## Crystals that contain yttrium and their band gaps

Calculations with HSE06@PBE in GPAW provided the band gaps for the 14 crystals that contain yttrium in the following table. All calculations use structures relaxed beforehand with r2SCAN. Unlike the other columns, the mean atomic mass follows from the formula alone and was not calculated.

| crystal | structure | band gap (eV) | mean atomic mass (u) |
|---|---|---|---|
| YN | rock salt | 1.255 | 51 |
| Y2Mg3Sb4 | P-43m | 1.641 | 82 |
| Ba2YInSe5 | Cmc2_1 | 2.005 | 97 |
| YInN2 | C2/m | 2.128 | 58 |
| Y2Mg3P4 | P-43m | 2.133 | 42 |
| Y4MgZnS8 | F-43m | 2.195 | 50 |
| NaYS2 | R-3m | 3.375 | 44 |
| LaYAl2O6 | P4/mmm | 4.901 | 38 |
| YMg2NbO6 | Cc | 5.504 | 33 |
| LaLuY2O6 | Pm | 5.770 | 59 |
| La2YAlO6 | P2_1 | 5.845 | 49 |
| YHO2 | Pmn2_1 | 6.474 | 30 |
| YOF | half-Heusler | 7.661 | 41 |
| YF3 | ReO3 type | 9.332 | 36 |

Among these crystals, the largest band gap belongs to YF3, at 9.332 eV, and the smallest to YN, at 1.255 eV. There is a tendency for the mean atomic mass to be lower where the band gap is larger. This does not hold for LaLuY2O6 and Y2Mg3P4. The band gap of LaLuY2O6 is larger (5.770 eV against 2.133 eV), while its mean atomic mass is higher (59 u against 42 u). A mean band gap of 6.026 eV holds for the 6 crystals that contain oxygen, against 3.008 eV for all others.